## Computed formation energy, density of states near the Fermi level and degree of spin polarisation near the Fermi level for crystals of space group Pmm2

For 9 crystals of space group Pmm2, the table gives the formation energy, density of states near the Fermi level and degree of spin polarisation near the Fermi level as PBEsol calculations in Quantum ESPRESSO 7.5 yield them.

| crystal | formation energy (eV/atom) | DOS within 0.2 eV of the Fermi level (states/eV per atom) | degree of spin polarisation (%) |
|---|---|---|---|
| InCo3Au3Sn | 0.2854 | 0.784 | 53.23 |
| InNi3Au3Sn | 0.1576 | 0.822 | 29.12 |
| FeCo2Pd | 0.0767 | 0.913 | 69.75 |
| FeCo2Ni | 0.0151 | 0.886 | 62.15 |
| MnCoNi6 | -0.0255 | 1.159 | 57.28 |
| FeCo2Pt | -0.0336 | 0.869 | 61.45 |
| ZnFeCo2Ni4 | -0.0514 | 0.855 | 58.17 |
| MnFeNi3Pd3 | -0.0840 | 0.701 | 38.57 |
| GaCuSn2O6 | -1.2358 | 0.162 | 55.94 |

Crystals with a higher degree of spin polarisation near the Fermi level tend to have a higher density of states near the Fermi level as well. Compare GaCuSn2O6 with InNi3Au3Sn: the degree of spin polarisation near the Fermi level of GaCuSn2O6, 55.94 %, exceeds that of InNi3Au3Sn, 29.12 %, yet the density of states near the Fermi level of GaCuSn2O6, 0.162 states/eV per atom, is lower than the 0.822 states/eV per atom of InNi3Au3Sn. At the top of the range in degree of spin polarisation near the Fermi level stands FeCo2Pd with 69.75 %. At the bottom stands InNi3Au3Sn with 29.12 %.